For 6 crystals that contain molybdenum, the table gives the minimum direct gap and effective electron mass as we calculate them with LDA, using GPAW with local orbitals. All structures have already been relaxed with rev-vdW-DF2, and we use them as they are. The formula alone gives the mean atomic mass, so this column is not a calculated result.

| crystal | minimum direct gap (eV) | mean atomic mass (u) | electron mass (mₑ) |
|---|---|---|---|
| W3MoTe8 (P-6m2) | 0.86 | 139 | 0.476 |
| WMoTe4 (P-6m2) | 0.89 | 132 | 0.481 |
| WMoTe2Se2 (Cm) | 0.93 | 115 | 0.507 |
| W3MoSe8 (P-6m2) | 1.22 | 107 | 0.528 |
| MoTeSe (P6_3mc) | 1.21 | 101 | 0.529 |
| W3MoS8 (P-6m2) | 1.46 | 75 | 0.577 |

The minimum direct gap tends to rise with the effective electron mass: where the effective electron mass is larger, the minimum direct gap is mostly larger too. The tendency does not hold for MoTeSe and W3MoSe8. Although MoTeSe has the larger effective electron mass of the two, 0.529 mₑ against 0.528 mₑ, its minimum direct gap of 1.21 eV is smaller than the 1.22 eV of W3MoSe8.

The minimum direct gap ranges from 0.86 eV for W3MoTe8 to 1.46 eV for W3MoS8. The series W3MoS8 1.46 eV, W3MoSe8 1.22 eV, W3MoTe8 0.86 eV replaces one element by the next one down the group, and each step lowers the minimum direct gap.